Crystals of space group Pmn2_1 that contain oxygen, formation energy, volume per atom and band gap

9 crystals of space group Pmn2_1 that contain oxygen, formation energy, volume per atom and band gap. All values calculated with PBEsol in SIESTA 5.4.2.

```
crystal  formation energy (eV/atom)  volume per atom (Å³)  band gap (eV)
TiSnO4                      -2.4099                 11.45          1.599
ZnBeO2                      -2.1740                  9.01          2.415
VWO5                        -2.3829                 12.53          0.000
TiWO5                       -2.6426                 13.05          0.639
ZrSnO4                      -2.5918                 12.67          1.828
HfWO5                       -2.8000                 14.10          0.803
MoSnO4                      -1.7551                 11.98          0.000
BeCdO2                      -1.8828                 10.32          0.882
HfSnO4                      -2.6508                 12.47          1.873
```

In most cases, the larger the volume per atom, the lower the formation energy. Compare ZrSnO4 and HfSnO4: volume per atom 12.67 Å³ against 12.47 Å³, formation energy -2.5918 eV/atom against -2.6508 eV/atom. Here the larger volume per atom comes with a formation energy that is higher.

With only one element changing down its group, the volume per atom does not move monotonically (TiSnO4 11.45 Å³, ZrSnO4 12.67 Å³, HfSnO4 12.47 Å³). Of the crystals listed, HfWO5 has the largest volume per atom and ZnBeO2 the smallest.